For 12 crystals that contain selenium we calculated the effective electron mass and minimum direct gap with optB88-vdW, using SIESTA, and collected the results in the table below. The structures used here are not relaxed with the same method. They were relaxed earlier with PBE+D3(BJ).

```
crystal	structure	electron mass (mₑ)	minimum direct gap (eV)
WSeS	P-3m1	0.517	1.7
WSe2	P6_3/mmc	0.465	1.6
Cu2WSe2S2	Cmm2	1.009	1.5
W3MoSe2S6	Cm	0.587	1.4
Ga2SeS	P-6m2	0.149	1.0
HfSnSe4	P-3m1	0.373	1.0
MoSeS	P-6m2	0.662	1.0
W3MoTe4Se4	Cm	0.521	0.8
GaInSeS	P-6m2	0.116	0.5
In3Se2S	Cm	0.085	0.4
GaInSe2	P6_3mc	0.072	0.4
GaInSe2	R3m	0.068	0.3
```

The largest effective electron mass here is that of Cu2WSe2S2, 1.009 mₑ, and the smallest is that of GaInSe2 (R3m), 0.068 mₑ. As a rule, the effective electron mass is larger where the minimum direct gap is larger. This is a tendency, not a strict law. WSe2 and MoSeS go against this tendency. WSe2 has the larger minimum direct gap of the two (1.6 eV against 1.0 eV), yet its effective electron mass (0.465 mₑ) is smaller than that of MoSeS (0.662 mₑ). If you separate the 4 crystals that contain indium from the others, their mean effective electron mass is 0.085 mₑ, against 0.535 mₑ for the remainder.

Calculations of this kind do not tell us whether all of these crystals can actually be made. Some of them exist only on paper.